Formation energy and transverse speed of sound of crystals of three elements

This table holds 12 crystals of three elements. The formation energy and transverse speed of sound shown for each were calculated with MACE-MPA-0 in MACE.

| crystal | formation energy (eV/atom) | transverse speed of sound (km/s) |
|---|---|---|
| Y2ZrO5 (Cmcm) | -3.651 | 3.2 |
| NbAlO4 (P2_1/c) | -2.716 | 4.3 |
| SrRuO3 (cubic perovskite) | -1.890 | 3.1 |
| Ti2NbN3 (Immm) | -1.509 | 4.5 |
| La4InTe3 (I4/mmm) | -1.339 | 1.9 |
| CuSnO3 (Pca2_1) | -1.241 | 2.9 |
| LaYSb2 (R-3m) | -1.223 | 2.3 |
| LiPO2 (R-3m) | -1.131 | 2.8 |
| Zr3Si3N8 (Pm) | -1.088 | 2.7 |
| TaNb4N5 (C2/m) | -0.951 | 2.6 |
| MnInCo2 (Heusler) | 0.054 | 2.7 |
| VMoSi (half-Heusler) | 0.301 | 1.9 |

A higher formation energy tends to come with a lower transverse speed of sound here, although the pattern is not strict. Not every pair fits. The transverse speed of sound of Zr3Si3N8 is higher than that of La4InTe3 (2.7 km/s against 1.9 km/s), although the formation energy of Zr3Si3N8 is higher (-1.088 eV/atom against -1.339 eV/atom). Another pair that breaks the pattern is MnInCo2 and LaYSb2. Of the two, MnInCo2 has the higher formation energy (0.054 eV/atom against -1.223 eV/atom), but its transverse speed of sound of 2.7 km/s is higher than the 2.3 km/s found for LaYSb2.